The band gap, elastic constant C44 and longitudinal speed of sound shown for the following 6 crystals that contain scandium were obtained by calculation, with r2SCAN as the method and VASP 6.6.1 as the code.

```
crystal	band gap (eV)	C44 (GPa)	longitudinal speed of sound (km/s)
Sc2AlN3 (I4/mmm)	0.669	194.3	10.331
Sc2InN3 (P-3m1)	1.406	107.2	8.094
ScN (zinc blende)	2.812	73.3	7.909
ScNiBi (half-Heusler)	0.246	57.3	4.559
ScAg (CsCl type)	0.000	47.5	4.659
MgScAg2 (Heusler)	0.000	46.5	4.414
```

On the whole, the elastic constant C44 and the band gap rise together: a higher elastic constant C44 mostly goes with a larger band gap. For Sc2AlN3 and ScN, the relation is reversed. The elastic constant C44 of Sc2AlN3 is higher (194.3 GPa against 73.3 GPa), but its band gap is smaller (0.669 eV against 2.812 eV). Taking only the 3 crystals that contain nitrogen, the band gap averages 1.629 eV. The remaining crystals average 0.082 eV.